For 8 crystals of space group R3m, the Young's modulus and effective electron mass were calculated with vdW-DF-cx using SIESTA, and the table gives the results.

| crystal | Young's modulus (GPa) | electron mass (mₑ) |
|---|---|---|
| ZnPbSeS | 70.8 | 0.49 |
| Mg2PI | 23.0 | 0.19 |
| Mg2PBr | 26.8 | 0.19 |
| MgZn4Se2S3 | 62.5 | 0.15 |
| GaInS2 | 48.3 | 0.15 |
| MgHgS2 | 36.8 | 0.11 |
| AlCdSbSe | 55.5 | 0.08 |
| GaInSe2 | 43.6 | 0.07 |

ZnPbSeS has the highest Young's modulus, 70.8 GPa, while Mg2PI has the lowest, 23.0 GPa. The Young's modulus does not follow the effective electron mass in any clear way here. Split by whether they contain selenium, the crystals differ in mean Young's modulus: 58.1 GPa for those 4, 33.7 GPa for the others.